We computed the mean nearest-neighbour distance and density of 15 crystals that contain aluminium at the PET-OMat-S+D3(BJ) level in UPET, and the table gathers the values. The mean atomic mass is not produced by the calculations but is fixed by the formula.

| crystal | mean atomic mass (u) | mean nearest-neighbour distance (Å) | density (g/cm³) |
|---|---|---|---|
| AlBN2 (Pmm2) | 16 | 1.55 | 2.320 |
| AlAsO4 (P3_121) | 28 | 1.71 | 3.334 |
| Al2SiO5 (C2/c) | 20 | 1.79 | 3.942 |
| GaAl3N4 (P3m1) | 26 | 1.90 | 4.018 |
| Al2GaN3 (C222) | 28 | 1.90 | 4.253 |
| Al2Ga2InN5 (Cm) | 38 | 1.93 | 5.329 |
| ScAlGaInO6 (R3) | 35 | 1.96 | 5.452 |
| Y2AlN3 (R3) | 41 | 2.04 | 4.559 |
| Sc3AlGaN5 (I4mm) | 30 | 2.13 | 4.791 |
| Al4SeS3 (P-6m2) | 35 | 2.35 | 2.655 |
| AlGa6P7 (R3m) | 47 | 2.36 | 3.891 |
| AlIn3P4 (Cm) | 62 | 2.45 | 4.268 |
| Al8Te2Se3S3 (P3m1) | 50 | 2.45 | 3.394 |
| LiAlI4 (P2_1/m) | 90 | 2.57 | 4.087 |
| AlGa2Sb2As (Imm2) | 81 | 2.57 | 5.011 |

The mean atomic mass and the mean nearest-neighbour distance largely go together in this set: a higher mean atomic mass usually comes with a larger mean nearest-neighbour distance. One exception is given by Al2Ga2InN5 and Sc3AlGaN5: the mean atomic mass is higher for Al2Ga2InN5 (38 u) than for Sc3AlGaN5 (30 u), while the mean nearest-neighbour distance is smaller for Al2Ga2InN5 (1.93 Å) than for Sc3AlGaN5 (2.13 Å). The tendency also fails for Y2AlN3 compared with Al4SeS3. The mean atomic mass of Y2AlN3 is higher (41 u against 35 u), and yet its mean nearest-neighbour distance is smaller than that of Al4SeS3 (2.04 Å against 2.35 Å).